# Crystals of space group R-3m: volume per atom, effective electron mass and density from calculation

Using GPAW at the PBEsol level, the volume per atom, effective electron mass and density were worked out for 12 crystals of space group R-3m, as the table shows.

```
crystal      volume per atom (Å³)  electron mass (mₑ)  density (g/cm³)
GaInN2                     10.995                0.27             8.03
CaTa4Sn3O14                13.377                0.89             7.58
Ca3Ta4SnO14                13.038                0.74             6.87
BaBeTe2                    29.152                0.37             5.72
Mg3ZnSn2O8                 11.343                0.24             5.27
Si5GeN8                     8.636                0.33             4.46
NaScSe2                    22.430                0.62             4.18
Ca2MgP2O8                  10.955                0.46             3.43
SrCN2                      16.923                0.58             3.13
K4NaCuSb2                  33.719                0.17             2.99
CaCN2                      14.309                0.61             2.32
Li2HCl                     12.848                0.45             1.63
```

The volume per atom ranged from 8.636 Å³ for Si5GeN8 to 33.719 Å³ for K4NaCuSb2. Knowing the volume per atom of a crystal here said little about its density. To get a density, the mean atomic mass was divided by the volume per atom. When the mass was in u and the volume in Å³, a factor of 1.6605 converted the result to g/cm³.